The table below lists the lattice parameter b and mean nearest-neighbour distance of 8 crystals of space group I2_12_12_1 that contain sulfur, all of which I calculated with MACE-MPA-0 in MACE.

```
crystal   b (Å)  mean nearest-neighbour distance (Å)
ZrSeS      6.16                                 2.47
SnSeS      6.06                                 2.48
Na2MgSeS   6.43                                 2.69
GeSeS      5.89                                 2.30
InAuSeS    6.23                                 2.51
GaAgSeS    6.05                                 2.43
InAgSeS    6.15                                 2.57
ZnCdSeS    5.82                                 2.46
```

As far as I can see, the lattice parameter b tends to be larger where the mean nearest-neighbour distance is larger, with some exceptions. An example that breaks the pattern is SnSeS compared with ZrSeS. Its mean nearest-neighbour distance (2.48 Å) is larger than that of ZrSeS (2.47 Å), and still its lattice parameter b (6.06 Å) is smaller than the 6.16 Å of ZrSeS. The lattice parameter b ranges from 5.82 Å for ZnCdSeS to 6.43 Å for Na2MgSeS.